## Ionisation energy, electron affinity and minimum direct gap of films with (11-20) faces

Calculations with rSCAN, performed in VASP 6.6.1, provide the ionisation energy, electron affinity and minimum direct gap of the 7 films with (11-20) faces tabulated below. Prior to these calculations, the structures had been relaxed with PBE.

```
crystal            crystal structure    film  ionisation energy (eV)  electron affinity (eV)  minimum direct gap (eV)
Ge2SnTe2Se(11-20)               P3m1   8.5 Å                    4.99                   4.117                    0.990
BeSe(11-20)                 wurtzite  11.0 Å                    6.39                   2.807                    3.582
Mg5Se2S3(11-20)                  R3m   6.2 Å                    6.35                   2.987                    3.372
HgCdTe2(11-20)                   R3m   7.1 Å                    5.39                   4.138                    1.251
AlP(11-20)                  wurtzite   7.8 Å                    6.19                   3.947                    2.240
AlGaPN(11-20)                   P3m1  10.6 Å                    5.32                   4.651                    0.670
ZnBeO2(11-20)                   P3m1   5.9 Å                    6.46                   3.442                    3.019
```

As a rule, though not without exceptions, a larger electron affinity is accompanied by a smaller minimum direct gap. The trend does not hold for all pairs. The electron affinity of HgCdTe2(11-20) is larger than that of Ge2SnTe2Se(11-20) (4.138 eV against 4.117 eV), but its minimum direct gap is larger (1.251 eV against 0.990 eV). The largest minimum direct gap in the table belongs to BeSe(11-20) (3.582 eV), whereas the smallest minimum direct gap is found for AlGaPN(11-20) (0.670 eV).